Elastic constant C44, elastic constant C13 and formation energy for a set of crystals of space group P4/mmm

The table below lists the elastic constant C44, elastic constant C13 and formation energy of 12 crystals of space group P4/mmm. All values were calculated with PET-OMat-S in UPET 0.3.1.

```
crystal	C44 (GPa)	C13 (GPa)	formation energy (eV/atom)
TaNbPt6	85.0	220	-0.5586
MnNi5Ir6	173.9	197	-0.0016
FeNiIr2	169.3	186	-0.0414
MnNi3Pt2	102.0	153	-0.0895
TaCrN2	51.5	130	-0.7353
NiCu2Ag	77.4	129	0.1267
MnCu3	82.9	111	0.0980
Ti2GaMo	53.8	91	-0.3851
Al4AgPd	50.4	79	-0.1607
Fe6Ni5Pt	120.6	66	-0.0678
Zn2NiHg	2.9	43	-0.0295
NaLiCl2	16.6	16	-1.9219
```

A higher elastic constant C44 usually goes together with a higher elastic constant C13 in this table. The tendency does not hold for Fe6Ni5Pt and TaCrN2. Of the two, Fe6Ni5Pt has the higher elastic constant C44, at 120.6 GPa compared with 51.5 GPa. Its elastic constant C13, however, is lower: 66 GPa compared with 130 GPa. The elastic constant C13 ranges from 16 GPa for NaLiCl2 to 220 GPa for TaNbPt6.